Computed change in volume per atom, maximum gap near the Fermi level and distance to the site's neighbours for point defects in crystals that contain oxygen

The change in volume per atom, maximum gap near the Fermi level and distance to the site's neighbours of 8 point defects in crystals that contain oxygen fill the table below. None of these numbers is measured. The unnamed code computes them all with r2SCAN+rVV10.

```
crystal    crystal structure                      defect  change in volume (%)  max. gap near the Fermi level (eV)  mean distance to neighbours (Å)
AlPO4                    I-4  Si-doped, cell of 30 atoms                   0.8                               6.241                           1.6242
SrTiO3                I4/mcm  Pt-doped, cell of 40 atoms                   0.3                               2.147                           1.9861
AlBO3                   R-3c  Si-doped, cell of 40 atoms                   1.4                               4.674                           1.9865
SiO2                   I-42d  Bi-doped, cell of 48 atoms                   2.9                               4.035                           2.0965
InGaZnO4                 R3m  Hg-doped, cell of 28 atoms                   3.5                               0.645                           2.1378
LiLa2FeO6                R-3  Hf-doped, cell of 40 atoms                   0.3                               0.995                           2.4324
SrBi2O4                 C2/m                     6.25% S                   8.8                               2.942                           2.4660
Y3BiO3                  C2/m   S-doped, cell of 28 atoms                   3.2                               0.464                           2.6788
```

Crystals with a larger distance to the site's neighbours mostly have a smaller maximum gap near the Fermi level. Compare Bi-doped SiO2 with Pt-doped SrTiO3. The distance to the site's neighbours is larger for Bi-doped SiO2, 2.0965 Å against 1.9861 Å, and still the maximum gap near the Fermi level of Bi-doped SiO2 is larger: 4.035 eV against 2.147 eV. Compare SrBi2O4 with 6.25% S with Hg-doped InGaZnO4 and the rule fails again. The distance to the site's neighbours is larger for SrBi2O4 with 6.25% S, 2.4660 Å rather than 2.1378 Å. The maximum gap near the Fermi level, however, is larger for SrBi2O4 with 6.25% S: 2.942 eV, where Hg-doped InGaZnO4 has 0.645 eV. Si-doped AlPO4 has the largest maximum gap near the Fermi level in the table, 6.241 eV, while S-doped Y3BiO3 has the smallest, 0.464 eV.